The table gives calculated values of the mean nearest-neighbour distance, density and formation energy for 10 crystals that contain niobium. The calculations were done in the unnamed code with PBE.

| crystal | structure | mean nearest-neighbour distance (Å) | density (g/cm³) | formation energy (eV/atom) |
|---|---|---|---|---|
| ZrNb2 | Fmmm | 2.81 | 7.82 | 0.0734 |
| Ta2NbSi3C6 | P3m1 | 1.97 | 6.82 | 0.0189 |
| NbVW2 | Cm | 2.70 | 13.35 | -0.0390 |
| NbSi5C6 | P3m1 | 1.92 | 3.80 | -0.1235 |
| NbVS4 | Pmma | 2.27 | 2.70 | -0.6860 |
| NaNbSe3 | R3c | 2.53 | 4.62 | -0.7305 |
| HfTaNb2N4 | P-6m2 | 2.21 | 11.38 | -1.2082 |
| Zr2Hf2NbVN6 | P3m1 | 2.22 | 9.45 | -1.4324 |
| NbWO4 | P-42_1m | 2.01 | 8.05 | -2.1945 |
| Ba2YNbO6 | P4/mmm | 2.23 | 5.90 | -2.9756 |

Looking at the formation energy, the two ends of the range are ZrNb2 with 0.0734 eV/atom and Ba2YNbO6 with -2.9756 eV/atom. In this table, there is no clear relation between the mean nearest-neighbour distance and the formation energy. With 2.21 Å and 2.23 Å, HfTaNb2N4 and Ba2YNbO6 are very close in mean nearest-neighbour distance. Their formation energy, however, is -1.2082 eV/atom for HfTaNb2N4 and -2.9756 eV/atom for Ba2YNbO6.

The volumes from PBE are usually slightly above the measured ones, so the calculated densities are slightly below them.